Crystals of space group R-3m: computed density of states near the Fermi level and maximum atomic spin moment

The following density of states near the Fermi level and maximum atomic spin moment of 9 crystals of space group R-3m were calculated with SIESTA at the PBE level. All crystal structures are those relaxed with PBEsol before the present runs.

```
crystal     DOS within 0.2 eV of the Fermi level (states/eV per atom)  max. spin moment of an atom (μB)
TiOF                                                            0.696                              0.93
MnFe6Co                                                         0.870                              2.42
FeNi                                                            0.830                              2.48
Fe2Ni3                                                          1.103                              2.50
Fe3Ni4Pt                                                        0.958                              2.69
CrFeIr4Ge2                                                      0.807                              2.99
MnAl2CoPt4                                                      0.891                              3.70
MnCoPt6                                                         1.234                              3.84
Mn3ZnO4                                                         0.382                              4.42
```

MnCoPt6 has the highest density of states near the Fermi level in the table (1.234 states/eV per atom), and Mn3ZnO4 has the lowest density of states near the Fermi level (0.382 states/eV per atom). The maximum atomic spin moment and the density of states near the Fermi level show no clear relation in this table. Averaged over the 3 crystals that contain platinum, the density of states near the Fermi level is 1.028 states/eV per atom, compared with 0.781 states/eV per atom for the rest.